# Volume per atom, maximum zone-centre phonon frequency without LO shift, minimum optical phonon frequency and density of states near the Fermi level calculated for crystals of two elements

For 11 crystals of two elements, the volume per atom, maximum zone-centre phonon frequency without LO shift, minimum optical phonon frequency and density of states near the Fermi level were calculated with HISS, using the unnamed plane-wave code. The results are given in the table below.

```
crystal  structure  volume per atom (Å³)  max. phonon at Γ, no LO shift (cm⁻¹)  min. optical phonon at Γ (cm⁻¹)  DOS within 0.2 eV of the Fermi level (states/eV per atom)
In2Cu       I4/mcm                  19.7                                   174                             69.8                                                      0.259
Ti2In     P6_3/mmc                  18.1                                   289                             76.9                                                      0.584
Cu3Sn         Pmmn                  14.3                                   211                             93.8                                                      0.185
MoAs      P6_3/mmc                  15.6                                   340                            109.1                                                      0.293
MoN       P6_3/mmc                   9.7                                   658                            132.3                                                      0.245
TaSi2         Fddd                  14.4                                   468                            160.2                                                      0.165
MoC       P6_3/mmc                  10.1                                   748                            161.1                                                      0.252
TiGe     NiAs type                  17.6                                   326                            168.1                                                      0.243
NbN      NiAs type                  10.4                                   723                            185.9                                                      0.113
TiCu        P4/nmm                  14.1                                   331                            190.3                                                      0.421
RuO2        rutile                  10.2                                   798                            206.5                                                      0.090
```

In most cases, a larger volume per atom goes together with a lower maximum zone-centre phonon frequency without LO shift. Compare MoAs and Cu3Sn: the volume per atom is larger for MoAs (15.6 Å³ as opposed to 14.3 Å³), yet the maximum zone-centre phonon frequency without LO shift of MoAs is higher, at 340 cm⁻¹ against 211 cm⁻¹. The 3 crystals that contain titanium have a mean volume per atom of 16.6 Å³. For the others, the mean is 13.1 Å³.